Computed values of volume per atom and density for crystals with the antifluorite structure

Calculations with PET-OMAD-S in UPET were carried out for 10 crystals with the antifluorite structure, and the resulting volume per atom and density are tabulated below. No calculation is needed for the mean atomic mass, which is determined by the formula of each crystal.

```
crystal  volume per atom (Å³)  mean atomic mass (u)  density (g/cm³)
Be2B                    7.890                   9.6             2.02
Na2O                   14.174                  20.7             2.42
K2Te                   44.165                  68.6             2.58
Li2Se                  17.530                  31.0             2.93
Na2Te                  31.800                  57.9             3.02
Rb2Te                  49.923                  99.5             3.31
Li2Te                  22.335                  47.2             3.51
Be2Ge                  12.724                  30.2             3.94
Cu2Se                  15.568                  68.7             7.33
Ag2Pt                  19.553                 136.9            11.63
```

At one end of the range lies Rb2Te, whose volume per atom of 49.923 Å³ is the largest in the table. At the other end lies Be2B, with 7.890 Å³. Crystals with a higher mean atomic mass are generally found to have a larger volume per atom as well, although the trend is not followed in every case. Exceptions do occur. For Cu2Se, a mean atomic mass of 68.7 u is found together with a volume per atom of 15.568 Å³, and for Li2Te, a mean atomic mass of 47.2 u together with a volume per atom of 22.335 Å³. Thus Cu2Se has the higher mean atomic mass, but its volume per atom is smaller. A mean volume per atom of 37.056 Å³ is obtained for the 4 crystals that contain tellurium, and one of 14.573 Å³ for the rest.